**Mean nearest-neighbour distance and density of crystals that contain calcium**

We calculated the mean nearest-neighbour distance and density of 13 crystals that contain calcium at the r2SCAN level with VASP 6.6.1. The values are listed in the table below.

| crystal | structure | mean nearest-neighbour distance (Å) | density (g/cm³) |
|---|---|---|---|
| Ca2LaSiP | P4mm | 2.7974 | 2.792 |
| CaAlSbS | R3m | 2.5135 | 2.996 |
| Ca3ZnO4 | Cmmm | 2.3133 | 4.043 |
| SrCaZn4P4 | C2/m | 2.5387 | 4.307 |
| Sr2CaRuO6 | I4/m | 2.0830 | 5.023 |
| BaCaTi2O6 | Fm-3m | 2.1293 | 5.038 |
| CaZn2Sb2 | P-3m1 | 2.7941 | 5.385 |
| CaAgAs | P-62m | 2.8329 | 5.756 |
| BaCaPdO3 | C2/c | 2.1729 | 5.918 |
| CaPdTe | I4_1md | 2.8186 | 6.019 |
| CaSn2PbO6 | I-42m | 2.1536 | 7.387 |
| Ba2SrCaAg4Bi4 | C2/m | 3.0650 | 7.477 |
| CaAuAs | P6_3/mmc | 2.7765 | 7.699 |

The density ranges from 2.792 g/cm³ for Ca2LaSiP to 7.699 g/cm³ for CaAuAs. Within this set, the mean nearest-neighbour distance shows no systematic dependence on the density. BaCaPdO3 and CaPdTe have almost the same density (5.918 g/cm³ and 6.019 g/cm³) but clearly different values of mean nearest-neighbour distance (2.1729 Å and 2.8186 Å).